Below are 7 point defects in crystals that contain bismuth, each with its distance to the site's neighbours and change in volume per atom as calculated with PBEsol in VASP.

| crystal | crystal structure | defect | mean distance to neighbours (Å) | change in volume (%) |
|---|---|---|---|---|
| K3Bi | P6_3/mmc | Se-doped, cell of 24 atoms | 3.808 | −0.76 |
| BiSb3 | R3m | Ge-doped, cell of 28 atoms | 2.986 | −1.07 |
| Ga5BiAs4 | Imm2 | Se-doped, cell of 30 atoms | 2.577 | 1.34 |
| Li2NbBiO6 | R-3 | 14.3% Sn | 2.069 | −0.36 |
| InBi | zinc blende | Pb-doped, cell of 32 atoms | 3.023 | 1.11 |
| K2Hg2BiSb | P-6m2 | In-doped, cell of 24 atoms | 2.839 | 0.43 |
| La2BiO2 | I4/mmm | 25% Lu | 2.186 | −4.49 |

Sorting by change in volume per atom leaves the distance to the site's neighbours without a recognizable pattern. Of all entries, Se-doped K3Bi reaches the largest distance to the site's neighbours (3.808 Å), while Li2NbBiO6 with 14.3% Sn shows the smallest (2.069 Å).